We calculated the minimum direct gap, density and lattice parameter a of 10 crystals of space group R3m that contain sulfur with PBE+D3(BJ), using SIESTA 5.4.2, and collected the results in the table below. Mean atomic masses were taken from the formulas rather than calculated.

| crystal | minimum direct gap (eV) | density (g/cm³) | a (Å) | mean atomic mass (u) |
|---|---|---|---|---|
| MgS | 3.5 | 2.057 | 4.0258 | 28.18 |
| Mg4CdS5 | 2.4 | 2.633 | 4.0426 | 36.99 |
| Al2SeS | 2.5 | 2.962 | 3.6495 | 41.25 |
| ZnS | 2.4 | 4.079 | 3.8262 | 48.72 |
| CdZnS2 | 1.5 | 4.453 | 3.9781 | 60.48 |
| Ga2SeS | 1.1 | 4.456 | 3.7111 | 62.62 |
| AlAgS2 | 1.7 | 4.515 | 3.4948 | 49.74 |
| CdS | 1.3 | 4.741 | 4.1545 | 72.23 |
| In2SeS | 0.4 | 5.040 | 3.9874 | 85.17 |
| AgGaS2 | 0.9 | 5.262 | 3.5678 | 60.43 |

Of all entries, MgS has the largest minimum direct gap (3.5 eV) and In2SeS the smallest minimum direct gap (0.4 eV). Crystals with a larger minimum direct gap tend to have a lower density. The tendency does not hold for Al2SeS and Mg4CdS5. With 2.5 eV, Al2SeS has a larger minimum direct gap than Mg4CdS5 (2.4 eV), while its density, 2.962 g/cm³, is higher than that of Mg4CdS5 (2.633 g/cm³). Swapping one element for the next one down its group lowers the minimum direct gap each time: Al2SeS 2.5 eV, Ga2SeS 1.1 eV, In2SeS 0.4 eV.